Calculations with PBE in VASP 6.6.1 gave the surface energy and work function listed here for 9 films that contain copper.

| crystal | crystal structure | film | surface energy (J/m²) | work function (eV) |
|---|---|---|---|---|
| Ti2AlCu(110) | Pmmm | 9.3 Å | 1.7 | 4.3 |
| Al2NiCu(010) | Cm | 7.3 Å | 1.7 | 4.2 |
| Cu5Pt(100) | C2/m | 12.9 Å | 1.3 | 4.9 |
| LiCuPd2(110) | Heusler | 4.2 Å | 1.2 | 4.3 |
| Al7Cu(11-20) | R-3m | 7.1 Å | 1.0 | 4.0 |
| Al3Cu(11-20) | R-3m | 7.1 Å | 1.0 | 4.1 |
| Al2CuAg2(001) | C2/m | 9.3 Å | 0.9 | 4.2 |
| Sr2Cu6P5(101) | I4/mmm | 8.1 Å | 0.7 | 4.2 |
| CrCuS2(11-20) | R3m | 3.5 Å | 0.4 | 4.8 |

- At 4.9 eV, the work function of Cu5Pt(100) is the largest in the table. The smallest is that of Al7Cu(11-20), at 4.0 eV.
- No clear connection between the surface energy and the work function appears in these data.
- The mean work function is 4.2 eV for the 5 crystals that contain aluminium and 4.5 eV for the others.